### Calculated volume per atom and band gap of crystals of space group I4_1/amd

For 7 crystals of space group I4_1/amd we calculated the volume per atom and band gap with AM05 in VASP. The values are set out in the following table.

```
crystal  volume per atom (Å³)  band gap (eV)
ScVO4                    11.8            2.5
ThGa2                    21.5            0.0
LuVO4                    12.8            2.8
SiO2                      8.7            6.1
HfSiO4                   10.7            5.4
ZrSiO4                   10.9            4.7
Ti2N                     12.3            0.0
```

Of the crystals listed, ThGa2 has the largest volume per atom (21.5 Å³) and SiO2 the smallest (8.7 Å³). A larger band gap tends to go with a smaller volume per atom, although not in every case. This does not hold for every pair. LuVO4 has the larger band gap (2.8 eV against 2.5 eV for ScVO4), yet its volume per atom is larger: 12.8 Å³ against 11.8 Å³.